## Comparing mean nearest-neighbour distance and density of states at the Fermi level in single layers that contain selenium

Here we have 6 single layers that contain selenium, and for each one the table lists the mean nearest-neighbour distance and density of states at the Fermi level, all calculated with PBEsol in VASP.

| crystal | mean nearest-neighbour distance (Å) | DOS at the Fermi level (states/eV per atom) |
|---|---|---|
| V2TeSe2 | 2.5170 | 0.72 |
| TaSe2 | 2.5850 | 0.69 |
| ReSeS | 2.4334 | 0.52 |
| ZrTi2Se6 | 2.5487 | 0.32 |
| Ga2TeSe2 | 2.6022 | 0.28 |
| TiSnSe2S2 | 2.4927 | 0.19 |

Knowing the density of states at the Fermi level of one of these crystals wouldn't let us guess its mean nearest-neighbour distance with any confidence.